The following 15 crystals that contain gallium were calculated with HSE06@PBE in GPAW 26.7.0, and the table reports their minimum direct gaps. All calculations start from structures relaxed with PBE. The mean atomic mass is not a calculated result but follows directly from the chemical formula. Whether all of these crystals can actually be made is not shown by such calculations, and some are known only on paper.

```
crystal      structure  mean atomic mass (u)  minimum direct gap (eV)
Ga2Te5            I4/m                 111.1                     1.58
Al2GaP2N         I-4m2                  33.3                     1.15
AlGaF6             R-3                  26.3                     8.09
Al4GaBN6            Cm                  22.7                     4.76
Ga6AsP5             C2                  54.0                     2.14
GaF3              R-3c                  31.7                     6.86
GaAl3As4            Pm                  56.3                     1.75
Ga3NO3            R-3m                  38.7                     3.05
Ga2O3             Pbcn                  37.5                     3.86
Zn2GaInO5     P6_3/mmc                  43.9                     2.89
GaTlTeSe          Fmmm                 120.2                     0.85
AlGa7N8             Cm                  39.2                     3.22
Al2GaInP4           Cm                  45.3                     2.35
Al2Ga3As3P2       Imm2                  55.0                     2.02
LaYGa2O6         P-3m1                  46.3                     4.23
```

Among the crystals listed, AlGaF6 has the largest minimum direct gap, at 8.09 eV, while GaTlTeSe has the smallest, at 0.85 eV. A larger minimum direct gap usually goes with a lower mean atomic mass in this table. The trend does not hold for LaYGa2O6 and Al2GaP2N. Although the minimum direct gap of LaYGa2O6 is larger (4.23 eV compared with 1.15 eV), its mean atomic mass of 46.3 u is higher than the 33.3 u of Al2GaP2N.